## Calculated mean nearest-neighbour distance, transverse speed of sound and bulk modulus of crystals of space group P1

I ran SevenNet-l3i5 calculations in SevenNet for 13 crystals of space group P1. The table gives the resulting mean nearest-neighbour distance, transverse speed of sound and bulk modulus for each of them.

| crystal | mean nearest-neighbour distance (Å) | transverse speed of sound (km/s) | bulk modulus (GPa) |
|---|---|---|---|
| Al3GaPb2O8 | 1.857 | 2.492 | 62.39 |
| ScInSiGeO7 | 1.768 | 3.480 | 138.90 |
| Cd2Ge2Bi2AsP | 2.559 | 1.147 | 36.78 |
| Na4Mg2SeS3 | 2.666 | 2.418 | 23.25 |
| SiGe3N4O2 | 1.744 | 3.913 | 92.03 |
| Al3GaTeSeS2 | 2.381 | 2.122 | 32.40 |
| ZnCu2GeTe3Se | 2.504 | 1.812 | 51.67 |
| Ca4Zr4S7O5 | 2.225 | 2.748 | 61.16 |
| ZnCu2GeTe2Se2 | 2.475 | 1.852 | 55.07 |
| AlGa2In2Sb5 | 2.727 | 1.750 | 35.35 |
| Al2Ga4PN5 | 1.961 | 3.809 | 140.71 |
| Ga2In2SbN3 | 2.100 | 1.509 | 40.52 |
| Si16GeC3 | 2.118 | 4.038 | 99.91 |

As a rule, where the transverse speed of sound is higher, the bulk modulus is higher too. There are exceptions, such as Na4Mg2SeS3 and Ga2In2SbN3: Na4Mg2SeS3 has the higher transverse speed of sound (2.418 km/s against 1.509 km/s), yet its bulk modulus is lower (23.25 GPa against 40.52 GPa). The highest transverse speed of sound in the table belongs to Si16GeC3 (4.038 km/s), the lowest to Cd2Ge2Bi2AsP (1.147 km/s).